Using PBEsol in VASP, we calculated the density and mean nearest-neighbour distance of 9 crystals that contain cobalt, and the results are listed below.

| crystal | density (g/cm³) | mean nearest-neighbour distance (Å) |
|---|---|---|
| Co2Pd5Pt (P4/mmm) | 12.770 | 2.686 |
| NbCo4Ir2W (Amm2) | 14.848 | 2.541 |
| Co2RhIr (P3m1) | 13.918 | 2.484 |
| AlGa2Co3 (P4/mmm) | 8.348 | 2.451 |
| CoRuSi2 (P4/mmm) | 7.858 | 2.434 |
| Al2Co2NiPt (P-4m2) | 7.787 | 2.413 |
| MgCoHg2O4 (Cm) | 8.133 | 2.015 |
| CoNiB2 (P2_1/m) | 7.507 | 1.940 |
| Co3N4 (Fd-3m) | 6.500 | 1.812 |

At the top end of the mean nearest-neighbour distance range sits Co2Pd5Pt with 2.686 Å, and at the bottom end sits Co3N4 with 1.812 Å. In most cases, the crystals with a larger mean nearest-neighbour distance also show a higher density. Counterexample: Co2Pd5Pt, mean nearest-neighbour distance 2.686 Å, density 12.770 g/cm³, against NbCo4Ir2W, mean nearest-neighbour distance 2.541 Å, density 14.848 g/cm³. The mean nearest-neighbour distance is larger for Co2Pd5Pt, the density lower. A similar mean nearest-neighbour distance does not guarantee a similar density. For Co2RhIr the values are 2.484 Å and 13.918 g/cm³, for AlGa2Co3 they are 2.451 Å and 8.348 g/cm³.

Whether every one of these crystals can be synthesised is not something these calculations answer, and a few are purely hypothetical.